# Films with (10-10) faces that contain phosphorus: surface energy, ionisation energy and electron affinity

Here is a table of 10 films with (10-10) faces that contain phosphorus with their surface energy, ionisation energy and electron affinity, all calculated with r2SCAN in the unnamed code.

```
crystal	crystal structure	film	surface energy (J/m²)	ionisation energy (eV)	electron affinity (eV)
GaP(10-10)	wurtzite	16.6 Å	0.79	5.4	3.8
In6PN5(10-10)	P31m	16.4 Å	1.37	5.1	4.6
In6SbAs2P3(10-10)	P31m	19.5 Å	0.52	5.0	4.2
In6SbAs3P2(10-10)	P31m	19.3 Å	0.56	5.1	4.2
BaNaP(10-10)	P-62m	20.4 Å	0.64	2.3	1.5
Ga2InP3(10-10)	P6_3mc	3.4 Å	0.54	5.5	3.2
AlP(10-10)	wurtzite	13.4 Å	0.92	5.9	3.8
InP(10-10)	wurtzite	14.2 Å	0.63	5.4	4.1
Al3In3Sb2AsP3(10-10)	P31m	18.9 Å	0.30	4.6	3.9
Al3In3SbAs3P2(10-10)	P31m	12.4 Å	0.61	5.3	3.8
```

At the top end of the electron affinity column sits In6PN5(10-10) with 4.6 eV. At the bottom end sits BaNaP(10-10) with 1.5 eV. The electron affinity does not say much about the ionisation energy here. The two do not follow any clear pattern. Among the crystals, 7 contain indium. Their average electron affinity is 4.0 eV, against 3.0 eV for the rest of the table.